**Calculated mean nearest-neighbour distance and surface energy for films that contain aluminium**

The following table covers 10 films that contain aluminium and gives their mean nearest-neighbour distance and surface energy as calculated with EAM in LAMMPS.

```
crystal	crystal structure	film	mean nearest-neighbour distance (Å)	surface energy (J/m²)
AlPb(100)	C2/m	15.8 Å	2.9693	0.5
Al5Ag(001)	P2/m	6.9 Å	2.8137	1.0
Al5NiAg2(110)	Pmm2	4.7 Å	2.6967	1.0
Al2CoNi(001)	Cmcm	4.1 Å	2.4530	2.7
AlNiCu2(11-20)	P3m1	8.0 Å	2.5174	1.6
AlCoCu(11-20)	P3m1	4.0 Å	2.5149	1.7
AlCu(10-11)	R-3m	9.6 Å	2.4439	1.4
AlCu5(001)	P2/m	19.0 Å	2.5476	1.3
Al5Ni2(100)	C2/m	13.3 Å	2.5183	1.4
AlAg4(10-11)	R-3m	10.0 Å	2.8025	1.1
```

At 2.9693 Å, the mean nearest-neighbour distance of AlPb(100) is the largest in the set. AlCu(10-11) has the smallest, 2.4439 Å. A higher surface energy usually goes with a smaller mean nearest-neighbour distance in this set. AlCoCu(11-20) and AlCu(10-11) go the other way. AlCoCu(11-20) has the higher surface energy, 1.7 J/m² against 1.4 J/m², and still its mean nearest-neighbour distance is larger, 2.5149 Å against 2.4439 Å.